Computed surface energy and work function across films with (110) faces that contain ruthenium

Listed here are 6 films with (110) faces that contain ruthenium with their surface energy and work function, each obtained from an LDA calculation in VASP 6.6.1.

```
crystal        crystal structure    film  surface energy (J/m²)  work function (eV)
Ga2CoRu(110)              P4/mmm   6.2 Å                   2.01                 5.1
Ru(110)                      fcc  13.2 Å                   3.44                 4.7
RuGe(110)              CsCl type  17.0 Å                   1.63                 5.1
RuSi(110)              CsCl type  12.3 Å                   1.95                 5.2
NbAlRu2(110)              P4/mmm   4.3 Å                   2.56                 4.8
FeCoRuSi(110)              F-43m   6.0 Å                   2.48                 5.1
```

Among these crystals, Ru(110) has the highest surface energy (3.44 J/m²) and RuGe(110) the lowest (1.63 J/m²). In general, the surface energy is lower where the work function is larger, with some exceptions. Against this trend, RuSi(110) has a larger work function than RuGe(110) (5.2 eV and 5.1 eV), but its surface energy of 1.95 J/m² is higher than the 1.63 J/m² of RuGe(110).